For 7 crystals that contain manganese we tabulate the degrees of spin polarisation near the Fermi level. These are computed results, obtained with LDA using Quantum ESPRESSO 7.5. The crystal structures had been relaxed beforehand with a different method, PBEsol. Bear in mind that the mean atomic mass is a property of the formula alone and not an output of the calculations.

| crystal | degree of spin polarisation (%) | mean atomic mass (u) |
|---|---|---|
| Mn3Ni3AsP2 (P-6) | 63 | 53.08 |
| MnCu2Sb (Heusler) | 47 | 75.95 |
| Mn3As (Pm-3n) | 43 | 59.93 |
| Mn6GeSnC2 (P4/mmm) | 41 | 54.50 |
| LaMn2Ge2 (I4/mmm) | 15 | 78.81 |
| TaMnH (Amm2) | 11 | 78.97 |
| Mn2NiPt (P4/mmm) | 10 | 90.91 |

As a general trend, a crystal with a higher mean atomic mass tends to have a lower degree of spin polarisation near the Fermi level. The trend does not hold for MnCu2Sb and Mn6GeSnC2. Although the mean atomic mass of MnCu2Sb is higher (75.95 u against 54.50 u), its degree of spin polarisation near the Fermi level of 47 % is higher than the 41 % of Mn6GeSnC2. Of the crystals listed, Mn3Ni3AsP2 has the highest degree of spin polarisation near the Fermi level (63 %) and Mn2NiPt the lowest (10 %).